**Results for films with (100) faces: minimum direct gap and ionisation energy**

The following table lists 12 films with (100) faces together with their minimum direct gap and ionisation energy, values that were obtained from vdW-DF-cx calculations carried out in SIESTA 5.4.2. Before these calculations were carried out, the crystal structures had been relaxed with a different method, PBEsol.

```
crystal          crystal structure    film  minimum direct gap (eV)  ionisation energy (eV)
Sr4BiSb(100)                  I4mm   5.0 Å                     0.32                     0.8
NaZnAs(100)                 P4/nmm   8.2 Å                     0.41                     3.4
AlIn4As3P2(100)              I-4m2   6.3 Å                     0.87                     5.0
SnPb4Se5(100)               I4/mmm   4.3 Å                     1.43                     4.7
Ga3AsP2(100)                Cmc2_1  11.6 Å                     1.65                     5.2
LiAgSe(100)                   P2_1   8.2 Å                     1.91                     5.1
Zn4CdSe5(100)                I-4m2   6.1 Å                     1.99                     5.5
La2Si3N4O3(100)            P-42_1m   3.9 Å                     2.83                     4.4
TaPO5(100)                  P4/nmm  16.2 Å                     2.84                     7.6
MgTaNbO6(100)              P-42_1m   4.7 Å                     3.07                     7.8
NbAlO4(100)                   C2/m  11.6 Å                     3.30                     7.7
HfO2(100)                 P4_2/nmc   7.1 Å                     3.77                     5.7
```

In most cases, a crystal whose minimum direct gap is larger than that of another also has the higher ionisation energy of the two, though some pairs depart from this pattern. The comparison between La2Si3N4O3(100) and Ga3AsP2(100) does not fit this picture. The minimum direct gap of La2Si3N4O3(100) is 2.83 eV, larger than the 1.65 eV of Ga3AsP2(100), but the ionisation energy of La2Si3N4O3(100) is lower, at 4.4 eV compared with 5.2 eV. For the 5 crystals that contain oxygen, the minimum direct gap averages 3.16 eV, whereas for the remaining crystals it averages 1.23 eV. The largest minimum direct gap in the table is found for HfO2(100), namely 3.77 eV, and the smallest for Sr4BiSb(100), namely 0.32 eV. Although the minimum direct gap of La2Si3N4O3(100) (2.83 eV) is almost identical to that of TaPO5(100) (2.84 eV), the two differ markedly in ionisation energy, with 4.4 eV against 7.6 eV.